Listed below are 11 crystals of space group Fmmm with their minimum optical phonon frequency and Debye temperature, as computed with MACE-MPA-0 in MACE.

| crystal | min. optical phonon at Γ (cm⁻¹) | elastic Debye temperature (K) |
|---|---|---|
| CsSnPbBr5 | −51.0 | 112.19 |
| Hf2W | 41.0 | 191.72 |
| AgW2 | 33.8 | 211.51 |
| K5Sr2P3 | 47.1 | 242.66 |
| ScTaFe | 82.9 | 257.24 |
| AlW2 | 59.5 | 325.57 |
| Nb2W3 | 62.4 | 349.06 |
| NbMo2 | 140.8 | 401.31 |
| Ta2Al9W | 70.8 | 505.88 |
| Ta2VAl9 | 87.0 | 546.39 |
| CoNiB | 124.5 | 587.55 |

A higher minimum optical phonon frequency tends to accompany a higher Debye temperature, though not in every case. Contrary to this tendency, the Debye temperature of ScTaFe (257.24 K) is lower than that of Nb2W3 (349.06 K), even though the minimum optical phonon frequency of ScTaFe (82.9 cm⁻¹) is higher than that of Nb2W3 (62.4 cm⁻¹). Another exception concerns NbMo2 and Ta2VAl9. The minimum optical phonon frequency of NbMo2, 140.8 cm⁻¹, is higher than that of Ta2VAl9, 87.0 cm⁻¹, yet the Debye temperature of NbMo2, 401.31 K, is lower than that of Ta2VAl9, 546.39 K. The highest and lowest values of the Debye temperature are those of CoNiB (587.55 K) and CsSnPbBr5 (112.19 K). Imaginary phonon frequencies are listed in the table as negative numbers. Their presence shows that the structure, as given, is not stable.